Crystals with the spinel structure: formation energy and elastic constant C44

Given: the formation energy and elastic constant C44 of 10 crystals with the spinel structure, as calculated with PBE in VASP.

| crystal | formation energy (eV/atom) | C44 (GPa) |
|---|---|---|
| Mg2ZrO4 | −2.99 | 85.28 |
| Sc2ZnO4 | −2.92 | 87.53 |
| ZnAl2O4 | −2.63 | 134.13 |
| Al2CuO4 | −2.27 | 69.22 |
| ZnGa2O4 | −1.77 | 105.55 |
| Ga2CdO4 | −1.63 | 83.26 |
| Li2CdCl4 | −1.52 | 17.42 |
| ZnIn2O4 | −1.51 | 69.14 |
| In2CdO4 | −1.46 | 58.84 |
| Al2CdSe4 | −0.77 | 42.00 |

Where the formation energy is higher, the elastic constant C44 tends to be lower. An exception: ZnAl2O4 has a higher formation energy than Mg2ZrO4 (−2.63 eV/atom against −2.99 eV/atom), and still its elastic constant C44 of 134.13 GPa is higher than that of Mg2ZrO4, 85.28 GPa.